Band gaps of crystals of space group C2/m

Calculations with DD-r2SCANH in VASP 6.6.1 gave the band gaps listed here for 6 crystals of space group C2/m. Before these calculations, all structures had been relaxed with HSE06. No calculation is needed for the mean atomic mass, which follows from the formula.

```
crystal    mean atomic mass (u)  band gap (eV)
Si                           28           0.80
AlWO4                        46           2.72
YAl2Cu3O6                    36           3.77
ZrHf2TiO8                    52           4.63
Ba2LaTaO6                    69           5.87
Ta2O5                        63           5.97
```

- Of all entries, Ta2O5 has the largest band gap (5.97 eV) and Si the smallest (0.80 eV).
- The band gap and the mean atomic mass tend to rise together: a larger band gap usually goes with a higher mean atomic mass.
- YAl2Cu3O6 departs from this pattern relative to AlWO4. Its band gap is larger, 3.77 eV against 2.72 eV, while its mean atomic mass is lower, 36 u against 46 u.